Calculated distance to the site's neighbours and density of states near the Fermi level of point defects in crystals that contain selenium

Every value in the table below is a calculated one: VASP was used with r2SCAN+rVV10 to obtain the distance to the site's neighbours and density of states near the Fermi level of 15 point defects in crystals that contain selenium.

| crystal | crystal structure | defect | mean distance to neighbours (Å) | DOS within 0.4 eV of the Fermi level (states/eV per atom) |
|---|---|---|---|---|
| PtSe2 | CdI2 type | Hf-doped, cell of 27 atoms | 2.661 | 0.083 |
| SiPbSe3 | R3m | 25% Ga | 2.287 | 0.124 |
| PtSeS | P3m1 | 8.33% P | 2.384 | 0.143 |
| Cd2TeSe | P4/nmm | 6.25% Ga | 2.924 | 0.167 |
| Pt2Se3S | P3m1 | Sb-doped, cell of 24 atoms | 2.653 | 0.256 |
| GeSe2 | CdI2 type | 25% P | 2.393 | 0.267 |
| Pt3Se5S | R3 | 20% Bi | 2.728 | 0.276 |
| TaInSe2 | P-6m2 | 25% Ga | 3.282 | 0.366 |
| Hf2TeSe2S | P3m1 | Sb-doped, cell of 24 atoms | 3.051 | 0.367 |
| TaSe2 | CdI2 type | 25% P, −2.25% biaxial strain in the (0001) plane | 2.449 | 0.374 |
| NbW3Se8 | Pmm2 | Bi-doped, cell of 24 atoms | 2.764 | 0.397 |
| HfPtSe4 | P-3m1 | 25% Sb | 2.632 | 0.407 |
| NbWSe4 | P-3m1 | Ta-doped, cell of 36 atoms | 2.585 | 0.478 |
| PdSe | NiAs type | Au-doped, cell of 36 atoms | 2.750 | 0.519 |
| TaWSe4 | P-6m2 | 25% As, +0.5% biaxial strain in the (0001) plane | 2.511 | 0.587 |

In this table the density of states near the Fermi level and the distance to the site's neighbours show no clear relation to each other.